Computed mean nearest-neighbour distance and density for a set of crystals that contain nitrogen

We calculate the mean nearest-neighbour distance and density of 10 crystals that contain nitrogen with PBE, using VASP, and collect the results in the table below. The formula alone fixes the mean atomic mass, so this column does not come from the calculations.

```
crystal,structure,mean nearest-neighbour distance (Å),density (g/cm³),mean atomic mass (u)
GaSbN2,P-4m2,2.0770,6.03,55
TaNbN2,Ama2,2.2294,11.46,75
HfSiGe4N8,C2/m,1.9353,6.83,44
ZrTa3Nb4N8,P3m1,2.2117,10.66,70
YGaBN3,P3m1,1.8206,4.91,35
HfNb2N3,P-3m1,2.2229,10.16,68
Ti5C2N3,Immm,2.1259,5.16,31
ZrHf4C4N,R3m,2.2966,11.53,87
TaNiN2,P-6m2,2.1616,10.81,67
Ti3InN,Pm-3m,2.2744,6.10,54
```

Of all entries, ZrHf4C4N shows the highest density (11.53 g/cm³) and YGaBN3 the lowest (4.91 g/cm³). As the density rises, the mean atomic mass tends to rise too. HfSiGe4N8 and GaSbN2 go against the tendency. The density of HfSiGe4N8 is higher (6.83 g/cm³, compared with 6.03 g/cm³), and still its mean atomic mass is lower: 44 u compared with 55 u. GaSbN2 carries the heavier atoms, yet HfSiGe4N8 is the denser crystal. This follows from the space each atom takes: 15.106 Å³ in GaSbN2 against 10.572 Å³ in HfSiGe4N8. Split the table into the 3 crystals that contain tantalum and the rest. The mean density is 10.98 g/cm³ in the first group and 7.25 g/cm³ in the second.

Expect slightly low densities here, because PBE usually overestimates the volume a little.